For 10 crystals of three elements, the density, extinction coefficient at 589 nm and mean nearest-neighbour distance given in the table were obtained from PBEsol calculations performed with GPAW. Unlike the other columns, the mean atomic mass was obtained from the formula rather than from the calculations.

```
crystal	density (g/cm³)	extinction coefficient at 589 nm	mean atomic mass (u)	mean nearest-neighbour distance (Å)
AgAuSn8 (C222)	8.40	6.0	125.45	2.858
Ta3NbAl12 (Im-3m)	6.35	2.6	59.97	2.806
Y3AlN (Pm-3m)	4.86	3.6	61.54	2.556
NbCo2Ag (Pm-3m)	9.76	4.0	79.66	2.536
Ca3SiO (Pm-3m)	2.68	1.6	32.86	2.527
W2Mo4Si3 (C2)	8.89	2.9	92.86	2.408
Ba3As2S8 (P-3m1)	4.04	0.2	62.95	2.380
CaHF (P4/nmm)	2.53	0.0	20.03	2.339
SrGeO3 (cubic perovskite)	6.24	0.2	41.65	2.064
V2MoO8 (Cmm2)	3.80	0.2	29.62	1.724
```

The extinction coefficient at 589 nm is highest for AgAuSn8 (6.0) and lowest for CaHF (0.0). In general, a larger mean nearest-neighbour distance goes along with a higher extinction coefficient at 589 nm in this set. For Ta3NbAl12 and NbCo2Ag the tendency does not hold. With 2.806 Å, the mean nearest-neighbour distance of Ta3NbAl12 is larger than the 2.536 Å of NbCo2Ag, yet its extinction coefficient at 589 nm, 2.6, is lower than 4.0. W2Mo4Si3 and Ba3As2S8 are almost equal in mean nearest-neighbour distance, at 2.408 Å and 2.380 Å, but their extinction coefficients at 589 nm of 2.9 and 0.2 are clearly distinct. A mean extinction coefficient at 589 nm of 0.7 is found for the 3 crystals that contain oxygen, against 2.8 for the remaining crystals.